The table lists the change in volume per atom, density of states near the Fermi level and distance to the site's neighbours of 10 point defects in crystals that contain carbon, calculated with PBEsol in VASP.

```json
[
  {"crystal": "AlInFe6C2", "crystal structure": "Fm-3m", "defect": "8.33% Hf", "change in volume (%)": 6.151, "DOS within 0.4 eV of the Fermi level (states/eV per atom)": 0.99, "mean distance to neighbours (Å)": 2.1110},
  {"crystal": "Ta3CN2", "crystal structure": "Imm2", "defect": "25% Si", "change in volume (%)": 4.329, "DOS within 0.4 eV of the Fermi level (states/eV per atom)": 0.41, "mean distance to neighbours (Å)": 2.3795},
  {"crystal": "TiTa3Al2C2", "crystal structure": "P3m1", "defect": "Ge-doped, cell of 32 atoms", "change in volume (%)": 3.601, "DOS within 0.4 eV of the Fermi level (states/eV per atom)": 0.37, "mean distance to neighbours (Å)": 2.3668},
  {"crystal": "NbC", "crystal structure": "I4/mmm", "defect": "P-doped, +1.6% biaxial strain in the (001) plane, cell of 32 atoms", "change in volume (%)": 1.305, "DOS within 0.4 eV of the Fermi level (states/eV per atom)": 0.35, "mean distance to neighbours (Å)": 2.4229},
  {"crystal": "Zr3NbC4", "crystal structure": "R-3m", "defect": "Sn-doped, cell of 32 atoms", "change in volume (%)": 1.239, "DOS within 0.4 eV of the Fermi level (states/eV per atom)": 0.23, "mean distance to neighbours (Å)": 2.3258},
  {"crystal": "NbSiC2", "crystal structure": "P3m1", "defect": "Zr-doped, cell of 32 atoms", "change in volume (%)": 0.986, "DOS within 0.4 eV of the Fermi level (states/eV per atom)": 0.35, "mean distance to neighbours (Å)": 2.1565},
  {"crystal": "Ti2PbC", "crystal structure": "P6_3/mmc", "defect": "Mg-doped, cell of 32 atoms", "change in volume (%)": 0.838, "DOS within 0.4 eV of the Fermi level (states/eV per atom)": 0.47, "mean distance to neighbours (Å)": 2.2326},
  {"crystal": "Si5GeC4", "crystal structure": "Cm", "defect": "8.33% N", "change in volume (%)": -0.728, "DOS within 0.4 eV of the Fermi level (states/eV per atom)": 0.13, "mean distance to neighbours (Å)": 1.9258},
  {"crystal": "Zr3Hf2CN4", "crystal structure": "R-3m", "defect": "16.7% Ta", "change in volume (%)": -1.273, "DOS within 0.4 eV of the Fermi level (states/eV per atom)": 0.30, "mean distance to neighbours (Å)": 2.2103},
  {"crystal": "YC2", "crystal structure": "I4/mmm", "defect": "Zr-doped, cell of 24 atoms", "change in volume (%)": -2.486, "DOS within 0.4 eV of the Fermi level (states/eV per atom)": 0.27, "mean distance to neighbours (Å)": 2.5053}
]
```

Of all the crystals listed, AlInFe6C2 with 8.33% Hf has the largest change in volume per atom (6.151 %) and Zr-doped YC2 the smallest (-2.486 %). On the whole, the density of states near the Fermi level is higher where the change in volume per atom is larger. The tendency does not hold for P-doped NbC and Mg-doped Ti2PbC: P-doped NbC has the larger change in volume per atom, 1.305 % against 0.838 %, but a lower density of states near the Fermi level, 0.35 states/eV per atom against 0.47 states/eV per atom.